# Computed bulk modulus, mean nearest-neighbour distance and shear modulus of crystals of two elements

Here we turn to 7 crystals of two elements. Their bulk modulus, mean nearest-neighbour distance and shear modulus, as listed in the table, come from calculations with rVV10 performed in the unnamed plane-wave code.

| crystal | structure | bulk modulus (GPa) | mean nearest-neighbour distance (Å) | shear modulus (GPa) |
|---|---|---|---|---|
| SiS2 | CdI2 type | 45.86 | 2.34 | 29.6 |
| ZrS2 | CdI2 type | 39.03 | 2.59 | 24.4 |
| AlSe | P6_3mc | 31.25 | 2.49 | 17.1 |
| GaSe | P6_3mc | 31.18 | 2.50 | 17.4 |
| InSe | P6_3mc | 28.10 | 2.70 | 13.3 |
| Te2C | Cmce | 10.61 | 1.94 | 4.1 |
| Te2C | Pa-3 | 10.54 | 1.93 | 3.3 |

The highest bulk modulus in the table, 45.86 GPa, belongs to SiS2, whereas Te2C (Pa-3) has the lowest, 10.54 GPa. Where the shear modulus is higher, the bulk modulus is usually higher too. A comparison of GaSe with AlSe runs the other way. With 17.4 GPa against 17.1 GPa, the shear modulus of GaSe is higher, while its bulk modulus, 31.18 GPa against 31.25 GPa, is lower.